Calculations with GPAW at the PBE level yielded the band gap, volume per atom and density reported below for 12 crystals of space group R3m that contain iodine. The mean atomic mass given in the table follows from the composition alone and does not depend on the calculations.

```
crystal      band gap (eV)  volume per atom (Å³)  mean atomic mass (u)  density (g/cm³)
MgZnIN                 0.0                17.528                 57.65              5.5
KAgIBr                 2.1                33.824                 88.44              4.3
InTlGeI3Cl3            0.2                36.618                 97.65              4.4
BaSrIN                 1.6                29.996                 91.46              5.1
NaAgIBr                1.9                29.413                 84.42              4.8
LiAgIBr                2.0                26.297                 80.40              5.1
CaNiPI                 0.0                27.522                 64.16              3.9
Cs2GaTlI3F3            1.2                36.428                 97.76              4.5
RbAgIBr                2.1                36.113                100.04              4.6
Mg2AsI                 0.7                33.070                 62.61              3.1
Sr2IBrCl2              4.3                35.471                 75.49              3.5
Tl2GeI3Cl3             0.2                36.633                107.60              4.9
```

The mean atomic mass and the volume per atom tend to increase together, so that crystals whose mean atomic mass is higher mostly show a larger volume per atom. This trend does not hold for every pair, however. Of BaSrIN and Sr2IBrCl2, BaSrIN has the higher mean atomic mass (91.46 u against 75.49 u), yet its volume per atom (29.996 Å³) is smaller than that of Sr2IBrCl2 (35.471 Å³). Replacing one element by its heavier group neighbour raises the volume per atom at each step of the series LiAgIBr 26.297 Å³, NaAgIBr 29.413 Å³, KAgIBr 33.824 Å³, RbAgIBr 36.113 Å³. For the 3 crystals that contain thallium, the mean volume per atom amounts to 36.560 Å³, whereas the other crystals have a mean of 29.915 Å³. The band gaps obtained with PBE are, as a rule, smaller than those found by measurement.